Calculated density of states near the Fermi level, density and mean nearest-neighbour distance for crystals that contain nitrogen

With PBEsol in Quantum ESPRESSO, the density of states near the Fermi level, density and mean nearest-neighbour distance were calculated for 12 crystals that contain nitrogen. The results are listed in the table. The column of mean atomic mass comes from the formula, not from the calculations.

```
crystal            mean atomic mass (u)  DOS within 0.2 eV of the Fermi level (states/eV per atom)  density (g/cm³)  mean nearest-neighbour distance (Å)
Sc2TiAgN4 (P-6m2)                  37.7                                                      0.196              4.9                                2.042
V2N (R-3m)                         38.6                                                      0.809              6.2                                1.974
NbNF (Pmn2_1)                      42.0                                                      0.383              5.5                                1.981
MgZr2IN3 (P4/mmm)                  53.7                                                      0.222              5.9                                2.299
Nb3InN4 (Pm-3m)                    56.2                                                      0.550              8.4                                2.227
Mn6In2CN (P4/mmm)                  58.5                                                      0.809              8.6                                2.069
Zr3CN (R3m)                        59.9                                                      0.696              6.8                                2.260
ZrHfNbN3 (Imm2)                    67.4                                                      0.319             10.0                                2.215
TaWMo3N5 (P3m1)                    72.3                                                      0.433             11.9                                2.162
Ta2NbRuN4 (Pmm2)                   76.5                                                      0.390             12.1                                2.134
ZrHf2WN4 (P-3m1)                   86.0                                                      0.442             12.6                                2.241
HfWN2 (P-3m1)                      97.6                                                      0.220             15.2                                2.206
```

- The density ranges from 4.9 g/cm³ for Sc2TiAgN4 to 15.2 g/cm³ for HfWN2.
- Crystals with a higher mean atomic mass mostly have a higher density as well. This is a tendency, not a strict rule.
- NbNF is an exception. Its mean atomic mass is higher than that of V2N (42.0 u against 38.6 u). Yet its density, 5.5 g/cm³, is lower than that of V2N, 6.2 g/cm³.
- The lower density of NbNF is explained by volume per atom alone. Each atom of NbNF takes up 12.56 Å³, while each atom of V2N takes up 10.31 Å³. This outweighs the higher atomic mass of NbNF, since density is mean atomic mass over volume per atom.
- A mean density of 13.2 g/cm³ is obtained for the 3 crystals that contain tungsten. The remaining crystals give 7.6 g/cm³.

Calculations of this kind do not show whether all of these crystals can be made. Some of them exist only on paper.